Each row of the table belongs to one of 15 crystals of three elements and gives longitudinal speed of sound, minimum optical phonon frequency, transverse speed of sound and Poisson's ratio, calculated with MACE-MPA-0 in MACE 0.3.16.

| crystal | structure | longitudinal speed of sound (km/s) | min. optical phonon at Γ (cm⁻¹) | transverse speed of sound (km/s) | Poisson's ratio |
|---|---|---|---|---|---|
| Pd3PtSi4 | R3 | 3.9 | 72.2 | 1.3 | 0.44 |
| NiPdPt | P3m1 | 4.6 | 73.8 | 2.2 | 0.34 |
| CeZnCu | Imm2 | 3.6 | 33.7 | 1.8 | 0.34 |
| Sc2CdO4 | spinel | 6.5 | 113.7 | 3.3 | 0.33 |
| BaMgS2 | R-3m | 4.6 | 103.9 | 2.3 | 0.33 |
| Al5As4P | Cm | 6.3 | 93.2 | 3.3 | 0.32 |
| Al4As3P | Pc | 6.4 | 84.1 | 3.3 | 0.31 |
| CoNi2Pt | Pmmm | 5.1 | 102.2 | 2.7 | 0.31 |
| NbAlCo2 | P4/mmm | 6.5 | 129.0 | 3.4 | 0.31 |
| Ti3Nb2N5 | I4/mmm | 8.2 | 72.1 | 4.4 | 0.30 |
| Ti2NbN3 | Immm | 8.3 | 109.4 | 4.5 | 0.29 |
| ZrPdSi | P-62m | 5.8 | 102.3 | 3.2 | 0.28 |
| TiTaSi | Pnma | 5.9 | 93.7 | 3.3 | 0.27 |
| Zr4AlC3 | P6_3/mmc | 7.8 | 48.9 | 4.6 | 0.23 |
| Si2N2O | Cmc2_1 | 9.6 | 164.9 | 5.9 | 0.21 |

The transverse speed of sound and the Poisson's ratio tend to move in opposite directions: a crystal whose transverse speed of sound is higher usually has a lower Poisson's ratio. NbAlCo2 runs against this: its transverse speed of sound is higher than that of ZrPdSi (3.4 km/s against 3.2 km/s), yet its Poisson's ratio, 0.31, is higher than the 0.28 of ZrPdSi. Sc2CdO4 and CoNi2Pt also go against the tendency. The transverse speed of sound of Sc2CdO4 is higher, 3.3 km/s compared with 2.7 km/s, but the Poisson's ratio of Sc2CdO4 is higher, 0.33 compared with 0.31. Of the crystals in the table, Pd3PtSi4 has the highest Poisson's ratio, 0.44, and Si2N2O the lowest Poisson's ratio, 0.21.